Calculated distance to the site's neighbours and change in volume per atom of point defects in crystals that contain tungsten

The table lists the calculated distance to the site's neighbours and change in volume per atom of 7 point defects in crystals that contain tungsten, obtained with PBE+D3(BJ) in VASP 6.6.1.

```
crystal    crystal structure                                              defect  mean distance to neighbours (Å)  change in volume (%)
ReWMo2S8                Imm2                                             6.25% N                             2.04                 -1.34
WSe2                P6_3/mmc  12.5% Ta, +0.8% biaxial strain in the (0001) plane                             2.56                 -0.76
WMo3Se5S3               P3m1                           P-doped, cell of 36 atoms                             2.42                 -0.70
NbWTe2S2                P3m1                                              25% Bi                             3.10                 -0.44
WMoSeS3                 P3m1                                            8.33% Cl                             2.52                 -0.10
NbWTeSe3                P3m1                          Ta-doped, cell of 24 atoms                             2.67                  0.14
WMoTe2S2                P3m1                                              25% In                             3.29                  3.16
```

The largest change in volume per atom, 3.16 %, belongs to WMoTe2S2 with 25% In, the smallest, -1.34 %, to ReWMo2S8 with 6.25% N. Crystals with a larger distance to the site's neighbours generally have a larger change in volume per atom. Although the distance to the site's neighbours of WSe2 with 12.5% Ta is larger than that of P-doped WMo3Se5S3 (2.56 Å against 2.42 Å), its change in volume per atom is smaller (-0.76 % against -0.70 %). For the 3 crystals that contain tellurium, the mean change in volume per atom is 0.95 %, against -0.72 % for the others.